We calculated the Fermi velocity and density of states near the Fermi level of 8 crystals that contain platinum with WC, using FLEUR, and the results are collected in the table. Before these calculations, the structures had been relaxed with a different method, r2SCAN. Unlike the other columns, the mean atomic mass needs no calculation beyond the chemical formula.

```
crystal  structure  mean Fermi velocity (×10⁵ m/s)  mean atomic mass (u)  DOS within 0.2 eV of the Fermi level (states/eV per atom)
AgPtBi2      P-3m1                            7.46                 180.2                                                      0.364
Pt2Mo         Immm                            5.35                 162.0                                                      0.613
PtSb     NiAs type                            7.42                 158.4                                                      0.476
CoPtW2        Pmm2                            4.44                 155.4                                                      0.576
PtRu        P4/mmm                            4.72                 148.1                                                      1.380
PtAs     NiAs type                            6.62                 135.0                                                      0.499
PtRh3       I4/mmm                            4.02                 126.0                                                      1.499
Mn2CoPt     P4/mmm                            3.44                  91.0                                                      0.527
```

The density of states near the Fermi level spans from 0.364 states/eV per atom for AgPtBi2 up to 1.499 states/eV per atom for PtRh3. On the whole, crystals with a higher Fermi velocity have a lower density of states near the Fermi level, though there are exceptions. One exception is PtRu compared with Mn2CoPt. Although the Fermi velocity of PtRu is higher, at 4.72 ×10⁵ m/s against 3.44 ×10⁵ m/s, its density of states near the Fermi level of 1.380 states/eV per atom is higher than the 0.527 states/eV per atom of Mn2CoPt.